# Density and mean nearest-neighbour distance of crystals of space group C222

The table gives the density and mean nearest-neighbour distance calculated for 10 crystals of space group C222. The calculations were performed with UPET 0.3.1 at the PET-MAD-S 1.6 level. The mean atomic mass is included for reference and is derived from the chemical formula rather than from the calculations.

| crystal | mean atomic mass (u) | density (g/cm³) | mean nearest-neighbour distance (Å) |
|---|---|---|---|
| ZrHfTi2O8 | 41.12 | 5.34 | 1.982 |
| Al3AsP2 | 36.30 | 2.83 | 2.390 |
| Ti2SiGe | 49.11 | 4.99 | 2.527 |
| V2WGe6 | 80.17 | 9.16 | 2.586 |
| ZrTiSi3Ge | 49.33 | 5.19 | 2.616 |
| NbAl6W2 | 69.16 | 7.36 | 2.630 |
| Ti2TaGe6 | 79.16 | 8.32 | 2.639 |
| Ti2TaAl6 | 48.73 | 4.92 | 2.709 |
| SiGePb2 | 128.78 | 8.47 | 2.905 |
| Sc4GeSnTe8 | 99.43 | 5.43 | 2.914 |

On the whole, crystals with a larger mean nearest-neighbour distance are found to have a higher mean atomic mass. An exception is found for Ti2TaAl6 and V2WGe6. The mean nearest-neighbour distance of Ti2TaAl6 is larger (2.709 Å against 2.586 Å), yet its mean atomic mass is lower (48.73 u against 80.17 u). The mean nearest-neighbour distance ranges from 1.982 Å for ZrHfTi2O8 to 2.914 Å for Sc4GeSnTe8.